For 16 films with (010) faces that contain silicon, the work function, density of states near the Fermi level and mean nearest-neighbour distance were calculated with PBEsol using GPAW, and the results are collected below.

\begin{tabular}{lrrrrr}
\hline
crystal & crystal structure & film & work function (eV) & DOS within 0.2 eV of the Fermi level (states/eV per atom) & mean nearest-neighbour distance (Å) \\
\hline
TaWSi(010) & – & 9 Å, Ta at the surface & 4.109 & 0.887 & 2.53 \\
VMo2Si5Ge(010) & Cm & 6.8 Å & 4.255 & 0.731 & 2.54 \\
TiNbSi2(010) & Cmmm & 4.5 Å & 3.762 & 0.633 & 2.57 \\
PtSi(010) & Pnma & 3.6 Å & 5.051 & 0.627 & 2.43 \\
HfNiSiGe(010) & P2\_1/m & 3.7 Å & 4.527 & 0.769 & 2.38 \\
W2MoSi4Ge2(010) & C2/m & 6.9 Å & 4.378 & 0.715 & 2.55 \\
WMoSi4(010) & P2\_1/m & 6.8 Å & 4.339 & 0.616 & 2.55 \\
PtIrSiGe(010) & Pmn2\_1 & 11.0 Å & 4.836 & 0.535 & 2.44 \\
Mo2Si3Ge(010) & Amm2 & 4.6 Å & 4.317 & 0.686 & 2.52 \\
HfSi(010) & Pnma & 7.5 Å & 3.666 & 0.491 & 2.53 \\
W2Si3Ge(010) & Amm2 & 9.1 Å & 4.445 & 0.532 & 2.53 \\
MoSi2C3(010) & Imm2 & 4.8 Å & 5.351 & 0.156 & 1.82 \\
TiNbSi4(010) & P2\_1/m & 3.6 Å & 4.427 & 0.627 & 2.44 \\
CoPtSiGe(010) & Pmc2\_1 & 12.1 Å & 4.708 & 0.353 & 2.31 \\
PdSi(010) & Pnma & 3.5 Å & 4.666 & 0.491 & 2.33 \\
Ti2SiGe(010) & C2/m & 9.1 Å & 4.118 & 0.899 & 2.60 \\
\hline
\end{tabular}

The work function mostly falls as the mean nearest-neighbour distance rises. W2MoSi4Ge2(010) and TaWSi(010) go against this: W2MoSi4Ge2(010) has a mean nearest-neighbour distance of 2.55 Å and TaWSi(010) one of 2.53 Å, but the work function is 4.378 eV for W2MoSi4Ge2(010) and 4.109 eV for TaWSi(010), so that of W2MoSi4Ge2(010) is larger. WMoSi4(010) and HfSi(010) are a further exception. WMoSi4(010) has the larger mean nearest-neighbour distance (2.55 Å against 2.53 Å), yet its work function is larger (4.339 eV against 3.666 eV). The largest mean nearest-neighbour distance belongs to Ti2SiGe(010), and the smallest to MoSi2C3(010).